The band gap and volume per atom of 9 crystals that contain tantalum were calculated with RPBE in the unnamed code and are listed below.

| crystal | band gap (eV) | volume per atom (Å³) |
|---|---|---|
| KSc2TaO6 (P4mm) | 1.8 | 13.666 |
| TaBC2 (P6_3mc) | 0.3 | 10.792 |
| KLa2TaO6 (P4mm) | 2.2 | 16.053 |
| TaMnZn (Ama2) | 0.0 | 14.405 |
| TaV2 (cubic Laves) | 0.0 | 15.424 |
| KTaAl2O6 (P4mm) | 0.2 | 12.059 |
| KTi2TaO6 (P4mm) | 0.0 | 15.149 |
| TaN (rock salt) | 0.0 | 10.936 |
| Ta3Co3SiGe2 (P-6) | 0.0 | 14.213 |

Volume per atom: maximum 16.053 Å³ (KLa2TaO6), minimum 10.792 Å³ (TaBC2). In this table, volume per atom and band gap show no clear relation. Measured band gaps are usually larger than those calculated with RPBE.